## Calculated defect formation energy, density of states near the Fermi level and outward shift of the neighbours for point defects in crystals that contain hafnium

Using the unnamed code with r2SCAN, we calculated the defect formation energy, density of states near the Fermi level and outward shift of the neighbours of 16 point defects in crystals that contain hafnium. The table summarises these values.

| crystal | crystal structure | defect | defect formation energy (eV) | DOS within 0.4 eV of the Fermi level (states/eV per atom) | mean outward shift of neighbours (Å) |
|---|---|---|---|---|---|
| HfCr2 | P6_3/mmc | Hf vacancy, cell of 35 atoms | 5.7 | 0.99 | -0.011 |
| Hf3GaC | Cmcm | C vacancy, cell of 29 atoms | 3.1 | 0.54 | 0.039 |
| Hf6Al2CN | C2/m | Al-on-Hf antisite (next to 1 C and 1 N), cell of 30 atoms | 1.7 | 0.49 | 0.011 |
| HfTi7Si8 | Pm | Ti vacancy (site 6 of 7), cell of 31 atoms | 3.5 | 0.43 | -0.059 |
| HfWCN | P3m1 | N vacancy, cell of 35 atoms | 3.8 | 0.39 | 0.028 |
| ZrHf3Nb4N8 | P-6m2 | Hf-on-Nb antisite (site 2 of 2), cell of 32 atoms | -1.2 | 0.35 | 0.023 |
| Hf2Ti3CN4 | R-3m | Ti vacancy (site 2 of 2), cell of 39 atoms | 3.5 | 0.35 | 0.093 |
| Zr3HfNb2N6 | P-6m2 | N vacancy (site 1 of 3), cell of 47 atoms | 3.6 | 0.34 | 0.025 |
| ZrHfTi4N6 | C2/m | Ti vacancy (site 1 of 2), cell of 23 atoms | 3.2 | 0.34 | 0.090 |
| Zr5HfN6 | P2/m | N vacancy (site 2 of 4), cell of 23 atoms | 3.5 | 0.32 | 0.036 |
| HfTaNb4N6 | Amm2 | N vacancy (next to 1 Hf, 3 Nb and 2 Ta), cell of 23 atoms | 3.0 | 0.28 | 0.006 |
| Zr3HfN4 | Imm2 | Zr vacancy (site 1 of 2), cell of 31 atoms | 4.2 | 0.26 | 0.097 |
| HfTa2Si6 | C222 | Hf vacancy, cell of 35 atoms | 4.1 | 0.26 | -0.099 |
| HfTaNb2C4 | P4mm | Nb vacancy (site 1 of 2), cell of 31 atoms | 4.7 | 0.26 | 0.032 |
| HfWN2 | P-6m2 | Hf-on-W antisite, cell of 36 atoms | -3.1 | 0.14 | 0.062 |
| HfB2 | P6/mmm | Hf vacancy, cell of 53 atoms | 2.0 | 0.11 | -0.022 |

The outward shift of the neighbours does not follow the density of states near the Fermi level in any clear way across this table. For the 10 crystals that contain nitrogen, the mean outward shift of the neighbours comes to 0.047 Å. The remaining crystals average -0.020 Å. The outward shift of the neighbours ranges from -0.099 Å for the Hf vacancy in HfTa2Si6 up to 0.097 Å for the Zr vacancy in Zr3HfN4. Here the defects carry no charge, and any atom added or removed is exchanged with its pure element.